Here we look at 8 crystals of space group C2/m. Their volume per atom, shear modulus, Poisson's ratio and longitudinal speed of sound were calculated with PET-OMat-S, using UPET 0.3.1, and are given in the table.

\begin{tabular}{lrrrr}
\hline
crystal & volume per atom (Å³) & shear modulus (GPa) & Poisson's ratio & longitudinal speed of sound (km/s) \\
\hline
Co3NiPd2O6 & 10.40 & 71.8 & 0.314 & 6.04 \\
Co4Ru & 11.51 & 96.0 & 0.252 & 5.46 \\
Ni3RuSi8 & 13.78 & 41.1 & 0.380 & 6.50 \\
CuAgPd2 & 15.06 & 46.2 & 0.348 & 4.33 \\
TiAl6Mo & 15.42 & 88.7 & 0.205 & 7.62 \\
Ni3Ag2Sn2 & 17.50 & 18.6 & 0.400 & 3.61 \\
Mg & 22.73 & 17.6 & 0.254 & 5.49 \\
Cs3La2LuS6 & 31.41 & 21.5 & 0.260 & 3.79 \\
\hline
\end{tabular}

The largest volume per atom we found belongs to Cs3La2LuS6, at 31.41 Å³. The smallest belongs to Co3NiPd2O6, at 10.40 Å³. When we compare the volume per atom with the shear modulus, we see that a larger volume per atom usually comes with a lower shear modulus. TiAl6Mo and Ni3RuSi8 depart from this pattern. The volume per atom is larger for TiAl6Mo (15.42 Å³) than for Ni3RuSi8 (13.78 Å³), yet the shear modulus of TiAl6Mo, at 88.7 GPa, is higher than the 41.1 GPa found for Ni3RuSi8.